Using the unnamed code with r2SCAN, we calculated the maximum atomic spin moment and density of states near the Fermi level of 12 point defects in crystals that contain iron. Here are the numbers.

```
crystal  crystal structure                                       defect  max. spin moment of an atom (μB)  DOS within 0.4 eV of the Fermi level (states/eV per atom)
Fe                     fcc     far pair of Al dopants, cell of 27 atoms                             2.907                                                      0.774
Al3Fe2              I4/mmm                 Fe vacancy, cell of 24 atoms                             1.570                                                      0.495
Al2Fe6C             P4/mmm                   Mn-doped, cell of 36 atoms                             2.700                                                      0.669
AlFe3                Fm-3m                                     12.5% Pb                             2.697                                                      0.749
FeNi3           Cu3Au type                   Ge-doped, cell of 32 atoms                             3.228                                                      0.671
GaFe3           Cu3Au type                   Si-doped, cell of 32 atoms                             2.590                                                      0.429
FeCo2Ge            Heusler                   Sb-doped, cell of 32 atoms                             3.178                                                      0.312
ScFeGe               P-62m                   Ru-doped, cell of 27 atoms                             2.921                                                      0.545
Fe11Si5              Pm-3m                                        5% Sb                             2.752                                                      0.782
FePd3           Cu3Au type                                     12.5% Ni                             3.567                                                      0.774
Fe7Pt                Im-3m  Fe vacancy (next to 8 Fe), cell of 31 atoms                             3.076                                                      0.512
Fe3Ge             P6_3/mmc                                     16.7% Ni                             2.739                                                      0.542
```

Of all the crystals listed, Fe11Si5 with 5% Sb has the highest density of states near the Fermi level at 0.782 states/eV per atom, while Sb-doped FeCo2Ge has the lowest at 0.312 states/eV per atom. For this set of crystals, knowing the maximum atomic spin moment tells us little about the density of states near the Fermi level. The maximum atomic spin moment barely differs between AlFe3 with 12.5% Pb (2.697 μB) and Fe3Ge with 16.7% Ni (2.739 μB), yet the density of states near the Fermi level is 0.749 states/eV per atom for the first and 0.542 states/eV per atom for the second.